# Exercise: comparing outward shift of the neighbours and maximum shift of a host atom across point defects in crystals that contain nitrogen

Here we look at 10 point defects in crystals that contain nitrogen. Their outward shift of the neighbours and maximum shift of a host atom were calculated with MACE-MPA-0, using MACE, and are collected in the table.

| crystal | crystal structure | defect | mean outward shift of neighbours (Å) | max. shift of a host atom (Å) |
|---|---|---|---|---|
| AlBSbN | P3m1 | Al vacancy, cell of 35 atoms | 0.4 | 0.370 |
| SiGe5N8 | Pm | Ge vacancy (site 3 of 5), cell of 27 atoms | −0.1 | 0.254 |
| ScAlN2 | Pmn2_1 | Sc vacancy, cell of 31 atoms | 0.2 | 0.233 |
| InN | zinc blende | In vacancy, cell of 31 atoms | 0.1 | 0.138 |
| WMoN2 | P6_3/mmc | Mo vacancy, cell of 31 atoms | 0.0 | 0.103 |
| TaWMoN3 | R3 | Mo vacancy, cell of 23 atoms | 0.0 | 0.101 |
| Zr2HfN3 | P-3m1 | N vacancy (site 2 of 4), cell of 35 atoms | 0.0 | 0.087 |
| HfTi4N5 | R-3m | Ti vacancy (site 1 of 2), cell of 39 atoms | 0.1 | 0.084 |
| Ti3CN2 | P-3m1 | Ti vacancy (next to 6 N), cell of 23 atoms | 0.1 | 0.078 |
| GaAlN2 | P3m1 | Ga-on-Al antisite, cell of 36 atoms | 0.1 | 0.059 |

Of the crystals in the table, the Al vacancy in AlBSbN has the largest maximum shift of a host atom, 0.370 Å, and the Ga-on-Al antisite in GaAlN2 the smallest, 0.059 Å. For this set, the outward shift of the neighbours and the maximum shift of a host atom appear to be unrelated. Averaged over the 3 crystals that contain aluminium, the maximum shift of a host atom is 0.221 Å, against 0.121 Å for the remaining crystals.